### A table of films that contain boron: electron affinity and mean nearest-neighbour distance

The table below lists the electron affinity and mean nearest-neighbour distance of 11 films that contain boron, all calculated with r2SCAN in VASP 6.6.1.

```json
[
  {"crystal": "NaBF4(001)", "crystal structure": "Cmcm", "film": "3.4 Å", "electron affinity (eV)": 1.032, "mean nearest-neighbour distance (Å)": 1.56},
  {"crystal": "ScBN2(11-20)", "crystal structure": "P3m1", "film": "4.6 Å", "electron affinity (eV)": 1.689, "mean nearest-neighbour distance (Å)": 1.63},
  {"crystal": "BSbO4(100)", "crystal structure": "I-4", "film": "7.2 Å", "electron affinity (eV)": 3.523, "mean nearest-neighbour distance (Å)": 1.52},
  {"crystal": "B5SbAs4(11-20)", "crystal structure": "R3m", "film": "3.4 Å", "electron affinity (eV)": 4.079, "mean nearest-neighbour distance (Å)": 1.99},
  {"crystal": "B2PN(11-20)", "crystal structure": "R3m", "film": "5.8 Å", "electron affinity (eV)": 4.084, "mean nearest-neighbour distance (Å)": 1.57},
  {"crystal": "B4PN3(010)", "crystal structure": "Cm", "film": "6.8 Å", "electron affinity (eV)": 4.253, "mean nearest-neighbour distance (Å)": 1.57},
  {"crystal": "B2Te5(100)", "crystal structure": "I4/m", "film": "11.5 Å", "electron affinity (eV)": 4.488, "mean nearest-neighbour distance (Å)": 2.36},
  {"crystal": "B3P2N(100)", "crystal structure": "Imm2", "film": "7.5 Å", "electron affinity (eV)": 4.584, "mean nearest-neighbour distance (Å)": 1.67},
  {"crystal": "B3SbAs2(010)", "crystal structure": "Imm2", "film": "15.7 Å", "electron affinity (eV)": 4.688, "mean nearest-neighbour distance (Å)": 2.10},
  {"crystal": "BAs(110)", "crystal structure": "zinc blende", "film": "15.2 Å", "electron affinity (eV)": 4.747, "mean nearest-neighbour distance (Å)": 2.05},
  {"crystal": "GaB2As3(100)", "crystal structure": "Imm2", "film": "5.4 Å", "electron affinity (eV)": 5.320, "mean nearest-neighbour distance (Å)": 2.12}
]
```

The mean nearest-neighbour distance and the electron affinity move together for most of these crystals, a larger mean nearest-neighbour distance generally coming with a larger electron affinity. The comparison of B2Te5(100) with BAs(110) goes against the trend. With 2.36 Å to 2.05 Å, B2Te5(100) has the larger mean nearest-neighbour distance, but with 4.488 eV to 4.747 eV, its electron affinity is the smaller of the two. No crystal in the table has an electron affinity above that of GaB2As3(100), which comes to 5.320 eV, and none falls below that of NaBF4(001), at 1.032 eV. The mean nearest-neighbour distance of NaBF4(001) (1.56 Å) is close to that of B2PN(11-20) (1.57 Å), but the electron affinity is not: 1.032 eV for NaBF4(001), 4.084 eV for B2PN(11-20). If the table is split in two, the 4 crystals that contain arsenic average 4.708 eV in electron affinity, while the remaining ones average 3.379 eV.